## Calculated band gap, shortest interatomic distance and c/a ratio for a set of crystals of two elements

The table lists the band gap, shortest interatomic distance and c/a ratio of 10 crystals of two elements, calculated at the LDA level with the unnamed code.

| crystal | band gap (eV) | shortest distance (Å) | c/a |
|---|---|---|---|
| WC (P-6m2) | 0.0 | 2.179 | 0.975 |
| TiO2 (rutile) | 1.9 | 1.928 | 0.641 |
| WSi2 (I4/mmm) | 0.0 | 2.571 | 2.440 |
| TiO2 (anatase) | 2.1 | 1.911 | 2.529 |
| MoSi2 (I4/mmm) | 0.0 | 2.563 | 2.450 |
| ZnS (wurtzite) | 2.2 | 2.293 | 1.643 |
| SiO2 (P3_221) | 5.8 | 1.607 | 1.102 |
| TiB2 (P6/mmm) | 0.0 | 1.728 | 1.055 |
| BN (wurtzite) | 4.9 | 1.548 | 1.655 |
| TiAl (P4/mmm) | 0.0 | 2.766 | 1.444 |

In general, the band gap is smaller where the shortest interatomic distance is larger, although the relation is not strict. This tendency is not without exceptions. Although ZnS has the larger shortest interatomic distance (2.293 Å against 1.728 Å for TiB2), its band gap of 2.2 eV is larger than that of TiB2, 0.0 eV. The shortest interatomic distance ranges from 1.548 Å for BN to 2.766 Å for TiAl.